Point defects in crystals that contain aluminium compared by maximum gap near the Fermi level and change in volume per atom

For 6 point defects in crystals that contain aluminium the table gives maximum gap near the Fermi level and change in volume per atom, each value calculated at the PBEsol level with VASP 6.6.1.

| crystal | crystal structure | defect | max. gap near the Fermi level (eV) | change in volume (%) |
|---|---|---|---|---|
| AlBiO3 | R3c | 12.5% Hf | 2.87 | -1.41 |
| LaY2AlO6 | R3 | 8.33% N | 2.80 | 0.67 |
| AlGa2P3 | P3m1 | 12.5% Si | 1.21 | -0.77 |
| Al4Ga3As5P2 | Cm | 12.5% Sn | 1.09 | 1.90 |
| Al4GaSb5 | Imm2 | 10% Te | 0.76 | 0.97 |
| Al4C3 | R-3m | As-doped, +1.5% biaxial strain in the (0001) plane, cell of 28 atoms | 0.73 | 2.72 |

On the whole, the larger the maximum gap near the Fermi level, the smaller the change in volume per atom, as a rule rather than without fail. An exception is LaY2AlO6 with 8.33% N: its maximum gap near the Fermi level is larger than that of AlGa2P3 with 12.5% Si (2.80 eV against 1.21 eV), yet its change in volume per atom is larger (0.67 % against -0.77 %). If you run down the column, As-doped Al4C3 has the largest change in volume per atom at 2.72 %, and AlBiO3 with 12.5% Hf has the smallest at -1.41 %.